# Calculated ionisation energy, band gap and electron affinity of films that contain gallium

For 7 films that contain gallium, the following table gives the ionisation energy, band gap and electron affinity as calculated with SCAN in GPAW 26.7.0. A relaxation with PBEsol provides the crystal structures used here.

| crystal | crystal structure | film | ionisation energy (eV) | band gap (eV) | electron affinity (eV) |
|---|---|---|---|---|---|
| Ga2AsP(11-20) | R3m | 3.9 Å | 5.6 | 1.932 | 3.69 |
| Al3Ga2As3P2(010) | Cm | 5.9 Å | 5.6 | 0.521 | 5.08 |
| GaIn2P3(100) | I-4m2 | 10.1 Å | 5.4 | 1.181 | 4.20 |
| GaBP2(11-20) | P3m1 | 7.0 Å | 5.4 | 1.168 | 4.24 |
| GaAgSe2(110) | I-42d | 8.4 Å | 5.9 | 1.742 | 4.15 |
| GaP(110) | – | 8 Å, P at the surface | 5.6 | 1.463 | 4.18 |
| Ga2InN3(110) | Cmc2_1 | 9.9 Å | 5.7 | 1.387 | 4.33 |

- The band gap ranges from 0.521 eV for Al3Ga2As3P2(010) to 1.932 eV for Ga2AsP(11-20).
- Where the band gap is larger, the electron affinity is mostly smaller.
- Compared with GaIn2P3(100), Ga2InN3(110) has a larger band gap, 1.387 eV against 1.181 eV, but an electron affinity that is larger, 4.33 eV against 4.20 eV.